A table of volume per atom and density for crystals that contain lead

We used VASP with LAK to calculate the volume per atom and density of 10 crystals that contain lead. The table shows what came out. The mean atomic mass column is simply worked out from each formula.

| crystal | structure | volume per atom (Å³) | mean atomic mass (u) | density (g/cm³) |
|---|---|---|---|---|
| Si5GePb2 | Cmm2 | 25.8 | 78 | 5.1 |
| SiGe2Pb3 | P3m1 | 33.8 | 132 | 6.5 |
| ScPb2BiO6 | Amm2 | 15.1 | 76 | 8.4 |
| Mg3PbS4 | Pm-3m | 20.9 | 51 | 4.0 |
| ZrSnPb2O6 | P4/mmm | 14.4 | 72 | 8.3 |
| ZrTiPb2O6 | Imm2 | 13.9 | 65 | 7.8 |
| TiNbPb2O6 | P4mm | 13.4 | 65 | 8.1 |
| Pb2TeSe | P4/mmm | 34.6 | 155 | 7.5 |
| PbO | rock salt | 18.8 | 112 | 9.9 |
| CsPbCl3 | cubic perovskite | 36.9 | 89 | 4.0 |

Most of the time, the crystals whose volume per atom is larger are also the ones whose mean atomic mass is higher. This does not hold for Mg3PbS4 and ZrSnPb2O6, though: the volume per atom of Mg3PbS4 is larger (20.9 Å³ compared with 14.4 Å³), yet its mean atomic mass is lower than that of ZrSnPb2O6 (51 u compared with 72 u).